# Band gap, electron affinity and ionisation energy of films with (11-20) faces that contain selenium

The following table gives calculated values of band gap, electron affinity and ionisation energy for 6 films with (11-20) faces that contain selenium. All calculations used WC and were run in Quantum ESPRESSO 7.5. The crystal structures were relaxed beforehand with PBEsol.

| crystal | crystal structure | film | band gap (eV) | electron affinity (eV) | ionisation energy (eV) |
|---|---|---|---|---|---|
| CdSe(11-20) | wurtzite | 8.6 Å | 1.53 | 4.3 | 5.809 |
| Ge2SnSe2S(11-20) | P3m1 | 7.9 Å | 0.80 | 4.0 | 4.816 |
| Pb2SeS(11-20) | R-3m | 8.5 Å | 1.14 | 3.5 | 4.632 |
| MgZn3CdSe5(11-20) | R3m | 8.2 Å | 1.92 | 3.9 | 5.833 |
| Hg5Se4S(11-20) | R3m | 4.3 Å | 1.12 | 4.2 | 5.334 |
| Zn4TeSe2S(11-20) | P3m1 | 10.0 Å | 1.65 | 3.7 | 5.343 |

As a rule, though not without exception, a crystal with a higher ionisation energy also has a larger band gap. An exception: CdSe(11-20) has a higher ionisation energy than Zn4TeSe2S(11-20) (5.809 eV and 5.343 eV), but the band gap of CdSe(11-20), 1.53 eV, is smaller than that of Zn4TeSe2S(11-20), 1.65 eV.

Hg5Se4S(11-20) and Zn4TeSe2S(11-20) have nearly the same ionisation energy, 5.334 eV and 5.343 eV, but clearly different band gaps: 1.12 eV and 1.65 eV. Reading down the band gap column, the largest value is that of MgZn3CdSe5(11-20), 1.92 eV, and the smallest value is that of Ge2SnSe2S(11-20), 0.80 eV.